## Summary of density of states near the Fermi level and work function for films with (010) faces

Listed below are 14 films with (010) faces together with their density of states near the Fermi level and work function. These values were obtained from optB88-vdW calculations in SIESTA. Structural relaxation was carried out in advance with PBEsol, not with the method used for the values reported here.

```
crystal         crystal structure    film  DOS within 0.2 eV of the Fermi level (states/eV per atom)  work function (eV)
NbWO4(010)                   Cmmm  14.1 Å                                                       0.46               5.064
MgSb2(010)                 P2_1/m  10.1 Å                                                       0.25               3.913
CoNiPt(010)                  Imm2   8.9 Å                                                       1.29               4.948
TaNbAsP(010)                 Imm2  10.2 Å                                                       0.55               4.509
Ti2SiGe(010)                P-6m2   5.2 Å                                                       0.89               3.712
NiCu5(010)                   Cmmm  15.9 Å                                                       0.37               4.742
W4Mo(010)                    Fmmm   6.7 Å                                                       0.94               4.637
NiCu2Pt(010)                 C2/m   7.9 Å                                                       0.89               4.775
WMoSi4(010)                  Cmmm  15.7 Å                                                       0.28               4.516
NiPtSiGe(010)              P2_1/m   7.1 Å                                                       0.52               4.792
CoPtSiGe(010)              Pmc2_1  18.1 Å                                                       0.33               4.612
PtIrSi2(010)               Pmc2_1  18.1 Å                                                       0.17               4.791
Zr2HfTiN2(010)               Amm2   7.6 Å                                                       0.90               2.824
Ti3CrN4(010)                 C2/m   7.4 Å                                                       0.48               3.499
```

The highest density of states near the Fermi level in the table belongs to CoNiPt(010) (1.29 states/eV per atom). The lowest belongs to PtIrSi2(010) (0.17 states/eV per atom). The values of work function do not follow those of density of states near the Fermi level in any recognizable pattern here.